## Point defects in crystals that contain lanthanum: maximum shift of a host atom, defect formation energy and density of states near the Fermi level

The table lists the maximum shift of a host atom, defect formation energy and density of states near the Fermi level of 13 point defects in crystals that contain lanthanum, all calculated with r2SCAN in the unnamed code.

| crystal | crystal structure | defect | max. shift of a host atom (Å) | defect formation energy (eV) | DOS within 0.4 eV of the Fermi level (states/eV per atom) |
|---|---|---|---|---|---|
| LaRu4P12 | Im-3 | Xe interstitial, cell of 35 atoms | 1.346 | 11.9 | 0.13 |
| LaScPd6 | P4/mmm | Sc vacancy, cell of 31 atoms | 0.083 | 5.1 | 0.61 |
| La2Al2I | P6_3/mmc | I vacancy, cell of 39 atoms | 0.097 | 4.2 | 0.49 |
| LaYNi2C4 | Pmm2 | Y vacancy, cell of 31 atoms | 0.258 | 3.3 | 0.30 |
| La2CuIr4Si3 | P-4m2 | Ir vacancy (site 2 of 3), cell of 29 atoms | 0.126 | 2.6 | 0.49 |
| LaCu7O12 | Im-3 | O vacancy, cell of 39 atoms | 0.149 | 1.2 | 0.41 |
| La4Mg3Zn | Im-3m | Mg vacancy, cell of 31 atoms | 0.103 | 1.0 | 1.01 |
| LaLuRh6B4 | P6/mmm | B vacancy (site 2 of 2), cell of 35 atoms | 0.135 | 0.7 | 0.37 |
| La2MgZn3Al4 | P-4m2 | Mg-on-Al antisite (site 2 of 3), cell of 30 atoms | 0.065 | 0.4 | 0.33 |
| LaS | rock salt | H interstitial, cell of 33 atoms | 0.164 | -0.1 | 0.51 |
| LaH2 | fluorite | H interstitial, cell of 49 atoms | 0.052 | -0.6 | 0.28 |
| La2MgIn9 | P-3m1 | La interstitial, cell of 37 atoms | 3.786 | -1.9 | 0.48 |
| La | fcc | O interstitial, cell of 37 atoms | 0.108 | -5.8 | 1.52 |

The density of states near the Fermi level gives no clear indication of the maximum shift of a host atom here. Of all entries, the La interstitial in La2MgIn9 shows the largest maximum shift of a host atom and the H interstitial in LaH2 the smallest, with 3.786 Å and 0.052 Å respectively. Averaged over the 3 crystals that contain magnesium, the maximum shift of a host atom comes to 1.318 Å. For the others the mean is 0.252 Å. Defect energies here refer to neutral defects, with atoms exchanged with the pure elements.